# Calculated values of minimum direct gaps for a set of crystals that contain calcium

This table collects 12 crystals that contain calcium. Their minimum direct gaps were calculated with the unnamed code at the HSE06 level. The structures used here were relaxed beforehand with PBEsol. No calculation was needed for the mean atomic mass, because it is set by the formula of each crystal.

```
crystal                    mean atomic mass (u)  minimum direct gap (eV)
CaTiO3 (cubic perovskite)                  27.2                      3.9
Ca2In2O5 (Ima2)                            43.3                      2.4
Ca2ZrTiO6 (P4/mmm)                         31.5                      3.6
Ca2ZrTiO6 (Fm-3m)                          31.5                      4.1
Ca6As3P (R-3m)                             49.6                      1.5
Ca2In2O5 (C2/c)                            43.3                      2.5
CaTe (NiAs type)                           83.8                      2.8
Ca2TeSe (P-6m2)                            71.7                      2.8
Ca2TaBiO6 (Pmm2)                           56.6                      3.0
Ca2In2O5 (Pmm2)                            43.3                      2.8
SrCaTi2O6 (I-42m)                          31.9                      3.8
Ca5CdO6 (Cm)                               34.1                      4.0
```

As a rule of thumb for this set, the larger the minimum direct gap, the lower the mean atomic mass, with some exceptions. The trend does not hold for CaTe and Ca2In2O5 (Ima2). CaTe has a larger minimum direct gap than Ca2In2O5 (Ima2) (2.8 eV and 2.4 eV). Its mean atomic mass of 83.8 u is still higher than the 43.3 u of Ca2In2O5 (Ima2).

Ca2TaBiO6 likewise does not follow the tendency when set against Ca2In2O5 (C2/c). With 3.0 eV, its minimum direct gap is larger than the 2.5 eV of Ca2In2O5 (C2/c), while its mean atomic mass is higher, at 56.6 u compared with 43.3 u. The largest minimum direct gap in this set belongs to Ca2ZrTiO6 (Fm-3m) (4.1 eV). The smallest belongs to Ca6As3P (1.5 eV). Averaged over the 4 crystals that contain titanium, the minimum direct gap is 3.8 eV. For the remaining crystals it is 2.7 eV.